### Table of mean nearest-neighbour distance and density of states near the Fermi level for films that contain indium

The following 12 films that contain indium were calculated with PBE. The program was the unnamed code. The table shows their mean nearest-neighbour distance and density of states near the Fermi level.

```
crystal	crystal structure	film	mean nearest-neighbour distance (Å)	DOS within 0.2 eV of the Fermi level (states/eV per atom)
In2Au(110)	antifluorite	7.1 Å	2.877	0.43
Al2InNi3(11-20)	–	8 Å, In at the surface	2.466	0.71
InTe(001)	–	9 Å, In at the surface	3.109	0.42
Al6In4Co5Ni5(110)	–	10 Å, In at the surface	2.455	0.52
InCd2Te3(001)	–	9 Å, Cd at the surface	3.044	0.40
Ga2InTe3(001)	–	9 Å, Ga at the surface	2.914	0.53
Hf2InC(10-10)	P6_3/mmc	8.6 Å	2.446	0.56
In4CuAg(100)	I422	13.7 Å	2.809	0.45
In2Sb(110)	–	15 Å, Sb at the surface	3.331	0.58
Al4In2Cu3(100)	–	9 Å, In at the surface	2.551	0.54
InAuPdSn(11-20)	–	8 Å, In at the surface	2.744	0.54
In3Cu5O4(100)	P2	9.0 Å	1.974	0.07
```

Among these crystals, the density of states near the Fermi level of Al2InNi3(11-20) is highest, namely 0.71 states/eV per atom. That of In3Cu5O4(100) is lowest, namely 0.07 states/eV per atom. Here the density of states near the Fermi level does not follow the mean nearest-neighbour distance in any clear way. The mean density of states near the Fermi level is 0.35 states/eV per atom among the 3 crystals that contain copper. It is 0.52 states/eV per atom among all other entries.